The table below lists the band gap, density, formation energy and density of states near the Fermi level of 9 crystals of space group R-3m, and every value in it was calculated with optB88-vdW in CP2K 2026.2.

```
crystal  band gap (eV)  density (g/cm³)  formation energy (eV/atom)  DOS within 0.2 eV of the Fermi level (states/eV per atom)
Y2TeSe            0.00            5.965                       -1.64                                                       0.43
Sc2TeSe           0.00            5.335                       -1.47                                                       0.60
Ta3Mo2            0.00           14.264                       -0.18                                                       0.71
Ti3Mo2            0.00            6.870                       -0.15                                                       1.33
NaPb              0.00            6.278                       -0.12                                                       0.63
Nb4Te3            0.00            7.991                        0.13                                                       1.05
TiMo              0.00            7.364                        0.13                                                       1.23
Ta4W3             0.00           17.082                        0.30                                                       0.90
W3Mo4             0.00           13.557                        0.38                                                       0.80
```

Of all the crystals listed, Ta4W3 has the highest density (17.082 g/cm³) and Sc2TeSe the lowest (5.335 g/cm³). As a rule of thumb for this table, a higher formation energy mostly comes with a higher density, even if not every pair of crystals follows it. We should not expect the rule to hold for every pair. For TiMo and Ta3Mo2, the formation energy values are 0.13 eV/atom and -0.18 eV/atom, so TiMo has the higher one, but the density values are 7.364 g/cm³ and 14.264 g/cm³, and the density of TiMo is lower. If we separate the crystals that contain tellurium from the others, we find a mean density of 6.430 g/cm³ for these 3 and 10.902 g/cm³ for the remaining ones.